This table holds calculated density and volume per atom for 16 crystals of space group P4/nmm. The method was PBE+D3(BJ), run in VASP. The column of mean atomic mass is not output of the calculations. It is taken from the formula.

| crystal | mean atomic mass (u) | density (g/cm³) | volume per atom (Å³) |
|---|---|---|---|
| Bi2Te | 181.9 | 10.088 | 29.9 |
| InBi | 161.9 | 9.117 | 29.5 |
| Sb2Te2O | 102.9 | 6.650 | 25.7 |
| SrSbSe2F | 77.3 | 5.412 | 23.7 |
| Sb2Se2O | 83.5 | 6.368 | 21.8 |
| SrHBr | 56.2 | 4.399 | 21.2 |
| AsIF4 | 46.3 | 3.636 | 21.1 |
| LuBiS2O | 92.8 | 7.450 | 20.7 |
| LiMgSb | 51.0 | 4.138 | 20.5 |
| GdBrO | 84.4 | 6.997 | 20.0 |
| SbBrO | 72.6 | 6.076 | 19.8 |
| SnPbO2 | 89.5 | 7.820 | 19.0 |
| BiClO | 86.8 | 7.730 | 18.6 |
| MgZnSn2O4 | 48.9 | 5.544 | 14.6 |
| CuSnO2 | 53.6 | 6.183 | 14.4 |
| PtSO | 81.0 | 10.695 | 12.6 |

The mean atomic mass tends to follow the density. It is mostly higher where the density is higher. PtSO and Sb2Te2O break the tendency. With 10.695 g/cm³, the density of PtSO is higher than the 6.650 g/cm³ of Sb2Te2O. Its mean atomic mass, 81.0 u, is lower than the 102.9 u of Sb2Te2O. Density is mean atomic mass divided by volume per atom. Sb2Te2O has the higher mean atomic mass. Its volume per atom is also larger, 25.7 Å³ against 12.6 Å³ for PtSO. The volume difference is large enough to make Sb2Te2O the less dense crystal.